# Calculated formation energy, shear modulus, transverse speed of sound and longitudinal speed of sound for crystals of space group Immm that contain silicon

Calculations with PET-OMat-S, run in UPET 0.3.1, gave the formation energy, shear modulus, transverse speed of sound and longitudinal speed of sound of 13 crystals of space group Immm that contain silicon, which are listed in the table.

<table>
<tr><th>crystal</th><th>formation energy (eV/atom)</th><th>shear modulus (GPa)</th><th>transverse speed of sound (km/s)</th><th>longitudinal speed of sound (km/s)</th></tr>
<tr><td>Pd2Pt4Si2Ge</td><td>-0.61</td><td>50</td><td>1.98</td><td>4.316</td></tr>
<tr><td>TiVSi2</td><td>-0.42</td><td>39</td><td>2.91</td><td>6.582</td></tr>
<tr><td>Co2Ni3Si10</td><td>-0.42</td><td>49</td><td>3.16</td><td>6.600</td></tr>
<tr><td>TiTaSi2</td><td>-0.39</td><td>69</td><td>2.99</td><td>5.685</td></tr>
<tr><td>Ni4IrSi10</td><td>-0.39</td><td>41</td><td>2.68</td><td>6.115</td></tr>
<tr><td>CoNi4Si10</td><td>-0.39</td><td>45</td><td>3.05</td><td>6.496</td></tr>
<tr><td>W2MoSi6</td><td>-0.38</td><td>160</td><td>4.32</td><td>7.045</td></tr>
<tr><td>VW2Si6</td><td>-0.37</td><td>151</td><td>4.33</td><td>7.043</td></tr>
<tr><td>NbW3Si8</td><td>-0.36</td><td>152</td><td>4.20</td><td>6.877</td></tr>
<tr><td>Ni3Ru2Si10</td><td>-0.36</td><td>40</td><td>2.78</td><td>6.346</td></tr>
<tr><td>TiW3Si8</td><td>-0.36</td><td>143</td><td>4.16</td><td>6.829</td></tr>
<tr><td>Ni4PdSi10</td><td>-0.31</td><td>33</td><td>2.56</td><td>6.151</td></tr>
<tr><td>TaNbSi2</td><td>-0.26</td><td>77</td><td>2.98</td><td>5.574</td></tr>
</table>

Crystals with a higher shear modulus mostly had a higher transverse speed of sound as well. Against this tendency, Pd2Pt4Si2Ge had a higher shear modulus than TiVSi2 (50 GPa against 39 GPa) but a transverse speed of sound that was lower (1.98 km/s against 2.91 km/s). Among the crystals in the table, 4 contain tungsten. Their mean shear modulus came to 152 GPa, while the remaining crystals averaged 49 GPa. In this set, the shear modulus was highest for W2MoSi6, with 160 GPa, and lowest for Ni4PdSi10, with 33 GPa.